### Calculated defect formation energy, maximum shift of a host atom and density of states near the Fermi level of point defects in crystals that contain copper

We calculated the defect formation energy, maximum shift of a host atom and density of states near the Fermi level of 13 point defects in crystals that contain copper with r2SCAN as implemented in the unnamed plane-wave code, and the values are collected in the table.

```json
[
  {"crystal": "LaCuAuGe2", "crystal structure": "I-4m2", "defect": "La interstitial, cell of 26 atoms", "defect formation energy (eV)": 3.6, "max. shift of a host atom (Å)": 2.58, "DOS within 0.4 eV of the Fermi level (states/eV per atom)": 0.3},
  {"crystal": "ThCu2", "crystal structure": "P6/mmm", "defect": "Th vacancy, cell of 35 atoms", "defect formation energy (eV)": 3.0, "max. shift of a host atom (Å)": 0.13, "DOS within 0.4 eV of the Fermi level (states/eV per atom)": 0.7},
  {"crystal": "Al4CuPt", "crystal structure": "R-3m", "defect": "C interstitial, cell of 25 atoms", "defect formation energy (eV)": 2.4, "max. shift of a host atom (Å)": 0.70, "DOS within 0.4 eV of the Fermi level (states/eV per atom)": 0.3},
  {"crystal": "CuO", "crystal structure": "P4_2/mmc", "defect": "O vacancy, cell of 31 atoms", "defect formation energy (eV)": 2.2, "max. shift of a host atom (Å)": 0.14, "DOS within 0.4 eV of the Fermi level (states/eV per atom)": 0.6},
  {"crystal": "ZrTaCu", "crystal structure": "I4mm", "defect": "Zr vacancy, cell of 26 atoms", "defect formation energy (eV)": 2.1, "max. shift of a host atom (Å)": 0.21, "DOS within 0.4 eV of the Fermi level (states/eV per atom)": 0.9},
  {"crystal": "Ba2Cu3O5", "crystal structure": "Cmmm", "defect": "Cu vacancy (site 2 of 2), cell of 49 atoms", "defect formation energy (eV)": 1.3, "max. shift of a host atom (Å)": 0.26, "DOS within 0.4 eV of the Fermi level (states/eV per atom)": 0.3},
  {"crystal": "Cu2SiTe3", "crystal structure": "Imm2", "defect": "Si-on-Te antisite (next to 2 Cu and 2 Si), cell of 30 atoms", "defect formation energy (eV)": 1.1, "max. shift of a host atom (Å)": 0.26, "DOS within 0.4 eV of the Fermi level (states/eV per atom)": 0.3},
  {"crystal": "BaCuAs", "crystal structure": "P6_3/mmc", "defect": "Cu vacancy, cell of 23 atoms", "defect formation energy (eV)": 0.4, "max. shift of a host atom (Å)": 0.08, "DOS within 0.4 eV of the Fermi level (states/eV per atom)": 0.2},
  {"crystal": "Cu3Ge", "crystal structure": "P6_3/mmc", "defect": "Cu-on-Ge antisite, cell of 24 atoms", "defect formation energy (eV)": 0.0, "max. shift of a host atom (Å)": 0.05, "DOS within 0.4 eV of the Fermi level (states/eV per atom)": 0.3},
  {"crystal": "Cu2H", "crystal structure": "R-3m", "defect": "H vacancy, cell of 35 atoms", "defect formation energy (eV)": -0.3, "max. shift of a host atom (Å)": 0.05, "DOS within 0.4 eV of the Fermi level (states/eV per atom)": 0.2},
  {"crystal": "Al7Cu", "crystal structure": "P2/m", "defect": "Cu-on-Al antisite (site 5 of 5), cell of 32 atoms", "defect formation energy (eV)": -0.3, "max. shift of a host atom (Å)": 0.10, "DOS within 0.4 eV of the Fermi level (states/eV per atom)": 0.4},
  {"crystal": "CoCuSn2", "crystal structure": "P-3m1", "defect": "Cu-on-Co antisite, cell of 36 atoms", "defect formation energy (eV)": -0.3, "max. shift of a host atom (Å)": 0.09, "DOS within 0.4 eV of the Fermi level (states/eV per atom)": 0.6},
  {"crystal": "ZnCuO2", "crystal structure": "P3m1", "defect": "Zn-on-Cu antisite (site 3 of 3), cell of 48 atoms", "defect formation energy (eV)": -2.0, "max. shift of a host atom (Å)": 0.05, "DOS within 0.4 eV of the Fermi level (states/eV per atom)": 0.7}
]
```

Of the crystals in the table, the La interstitial in LaCuAuGe2 had the highest defect formation energy (3.6 eV) and the Zn-on-Cu antisite in ZnCuO2 the lowest defect formation energy (-2.0 eV). On the whole, the maximum shift of a host atom and the defect formation energy rose together: crystals whose maximum shift of a host atom was larger mostly also had a higher defect formation energy. For the Cu vacancy in Ba2Cu3O5 and the Th vacancy in ThCu2, the relation was reversed: the Cu vacancy in Ba2Cu3O5 had the larger maximum shift of a host atom (0.26 Å, compared with 0.13 Å), yet its defect formation energy (1.3 eV) was lower than that of the Th vacancy in ThCu2 (3.0 eV).

The defects carried no charge, and the pure elements served as the reference for exchanged atoms in their energies.